Crystals of space group Pmc2_1 that contain oxygen: net spin moments per atom

This table covers 8 crystals of space group Pmc2_1 that contain oxygen. Listed are net spin moments per atom, calculated at the PBEsol level with GPAW. Mean atomic mass is taken from the formula and is not an output of the calculations.

```
crystal     mean atomic mass (u)  net moment per atom (μB)
HfVO4                       48.9                      0.17
CdCuGeO4                    44.7                      0.14
MgCuO2                      30.0                      0.25
AlCoNO                      29.0                      0.73
MgCoO2                      28.8                      0.00
TiVO4                       27.1                      0.16
Mg3CoSi2O8                  22.6                      0.21
Mg3FeSi2O8                  22.4                      0.29
```

Net spin moment per atom is largest for AlCoNO (0.73 μB) and smallest for MgCoO2 (0.00 μB). Across these crystals, net spin moment per atom and mean atomic mass vary without a clear connection.